The table lists the Young's modulus and longitudinal speed of sound of 9 crystals of four elements. All values were calculated with PET-MAD-S 1.6 in UPET.

```
crystal     structure  Young's modulus (GPa)  longitudinal speed of sound (km/s)
Sc3AlInN5          Cm                    341                                8.62
Al2Ga3InN6         Pm                    266                                7.74
Ba2ZrTiO6       Fm-3m                    258                                6.98
Si5Ge2SnC4         Pm                    171                                6.98
HfCd2GeO6          R3                    148                                5.48
YV2InO8           I-4                    145                                6.59
Pb4Te2SeS        C2/m                     57                                3.07
Zn2CdHgS4          Cm                     56                                4.16
Ba4HCl4F3       I-42m                     48                                3.88
```

There is a tendency for the Young's modulus to increase with the longitudinal speed of sound. For YV2InO8 and HfCd2GeO6 the order is not as expected. YV2InO8 has a higher longitudinal speed of sound (6.59 km/s against 5.48 km/s) and a lower Young's modulus (145 GPa against 148 GPa). The mean longitudinal speed of sound is 7.65 km/s over the 3 crystals that contain indium and 5.09 km/s over the remaining ones.